## Results for films that contain bismuth: mean nearest-neighbour distance and work function

In this table you will find 6 films that contain bismuth. I computed their mean nearest-neighbour distance and work function with vdW-DF-cx, running SIESTA 5.4.2.

| crystal | crystal structure | film | mean nearest-neighbour distance (Å) | work function (eV) |
|---|---|---|---|---|
| GaBi(110) | zinc blende | 6.7 Å | 2.78 | 4.08 |
| VAlBi(0001) | P3_112 | 4.8 Å | 2.56 | 3.81 |
| Ga2BiSb(100) | – | 11 Å, Bi at the surface | 2.89 | 3.80 |
| LuBi(001) | rock salt | 9.2 Å | 3.02 | 3.67 |
| YBi(110) | rock salt | 13.2 Å | 3.09 | 3.62 |
| SrBi3(111) | Cu3Au type | 5.8 Å | 3.35 | 3.45 |

Of the crystals in the table, SrBi3(111) has the largest mean nearest-neighbour distance (3.35 Å) and VAlBi(0001) the smallest (2.56 Å). As a rough rule, the larger the mean nearest-neighbour distance, the smaller the work function, with some exceptions. I would point to GaBi(110) and VAlBi(0001) as a case that goes against this. Although GaBi(110) has the larger mean nearest-neighbour distance (2.78 Å, compared with 2.56 Å), its work function (4.08 eV) is larger than that of VAlBi(0001) (3.81 eV).